For 15 point defects in crystals that contain oxygen, we calculated the distance to the site's neighbours and change in volume per atom using PET-OMat-S as implemented in UPET, and the results are collected here.

```
crystal	crystal structure	defect	mean distance to neighbours (Å)	change in volume (%)
MgZn2O3	P3m1	Au-doped, cell of 36 atoms	2.2879	1.72
YTaO4	P2/c	6.25% Se	2.4952	12.86
In2SiGeO7	Cm	Sb-doped, cell of 44 atoms	1.9192	1.65
Fe2TeO6	P4_2/mnm	Nb-doped, cell of 36 atoms	2.0097	0.35
Rh2O3	R-3c	8.33% P	2.1679	4.65
LiNbO3	R3c	Y-doped, cell of 40 atoms	2.2409	3.67
WO3	P4/ncc	Nb-doped, cell of 32 atoms	1.9668	1.20
Hf2SiSnO8	Pmmm	Al-doped, cell of 36 atoms	2.0176	-2.13
SrZrO3	Pnma	P-doped, cell of 40 atoms	2.4650	3.33
Ba2NbFeO6	Fm-3m	Sn-doped, cell of 40 atoms	2.1009	0.34
Mg2CdO3	Immm	16.7% F	2.3854	7.72
HfTiO4	P-42_1m	Zr-doped, cell of 24 atoms	2.1008	0.39
ZnCdSnO4	Pmma	Ga-doped, cell of 28 atoms	2.0881	-1.85
MgAl2O4	spinel	S-doped, cell of 56 atoms	2.2764	2.23
Al2O3	R-3	25% Ge	2.1246	9.96
```

As a general tendency, the change in volume per atom is larger in crystals whose distance to the site's neighbours is larger. Compare Au-doped MgZn2O3 and Al2O3 with 25% Ge: the distance to the site's neighbours is larger for Au-doped MgZn2O3 (2.2879 Å against 2.1246 Å), while the change in volume per atom of Au-doped MgZn2O3 is smaller (1.72 % against 9.96 %).